Films with (010) faces: ionisation energy and electron affinity

This table contains 7 films with (010) faces with their ionisation energy and electron affinity, calculated with HISS+SOC in the unnamed plane-wave code. Input structures: relaxed with HSE06.

| crystal | crystal structure | film | ionisation energy (eV) | electron affinity (eV) |
|---|---|---|---|---|
| SrAgBiSe3(010) | P2_1/m | 6.3 Å | 5.362 | 4.109 |
| Ag2SnTe2Se(010) | Cmc2_1 | 6.7 Å | 5.879 | 4.130 |
| Sr2ZnBiP(010) | P2_1/m | 4.5 Å | 4.287 | 2.713 |
| TaGaO4(010) | P2/c | 11.2 Å | 9.415 | 3.699 |
| HfO2(010) | Pnma | 8.2 Å | 8.904 | 2.618 |
| YS2(010) | C2/m | 6.4 Å | 5.514 | 2.507 |
| NbGaO4(010) | P2/c | 11.1 Å | 9.232 | 4.037 |

The values of electron affinity give no clear indication of ionisation energy here. Of all entries, Ag2SnTe2Se(010) has the largest electron affinity, at 4.130 eV, and YS2(010) the smallest, at 2.507 eV.